### Maximum gap near the Fermi level and defect formation energy in oxygen vacancies in crystals that contain oxygen, computed values

This table holds the maximum gap near the Fermi level and defect formation energy of 9 oxygen vacancies in crystals that contain oxygen. The numbers come from PBEsol calculations run in VASP.

```
crystal    crystal structure                                                                               defect  max. gap near the Fermi level (eV)  defect formation energy (eV)
GaBO3                   R-3c                                                          O vacancy, cell of 39 atoms                               3.038                           6.0
ZrHf2TiO8                 Pm                                           O vacancy (next to 1 Ti), cell of 23 atoms                               2.481                           5.8
SiO2                      C2                                            O vacancy (site 2 of 5), cell of 35 atoms                               4.691                           5.5
Mg3ZnO4                 Pmm2  O vacancy (site 2 of 4), +0.75% biaxial strain in the (010) plane, cell of 31 atoms                               1.593                           5.1
Al4SnO8                 C2/m                                           O vacancy (next to 1 Al), cell of 25 atoms                               2.200                           4.9
SiGeSn2O8                 Pm                                            O vacancy (site 2 of 8), cell of 47 atoms                               1.042                           4.7
MgZn2CdO4                R3m                                  O vacancy (next to 1 Cd and 3 Mg), cell of 31 atoms                               1.044                           4.6
ZrHfGe2O8                I-4                                            O vacancy (site 1 of 2), cell of 23 atoms                               2.704                           4.1
Na2Sb4O11               R-3c                                            O vacancy (site 3 of 3), cell of 33 atoms                               0.776                           3.2
```

As a rule, a higher defect formation energy comes with a larger maximum gap near the Fermi level. There may be exceptions. Compare the O vacancy in Mg3ZnO4 (defect formation energy 5.1 eV, maximum gap near the Fermi level 1.593 eV) with the O vacancy in ZrHfGe2O8 (defect formation energy 4.1 eV, maximum gap near the Fermi level 2.704 eV). The O vacancy in Mg3ZnO4 has the higher defect formation energy, yet the smaller maximum gap near the Fermi level. The O vacancy in GaBO3 has the highest defect formation energy in the table, with 6.0 eV. The O vacancy in Na2Sb4O11 has the lowest defect formation energy, with 3.2 eV. The defects are neutral. Their energies are for atoms exchanged with the pure elements.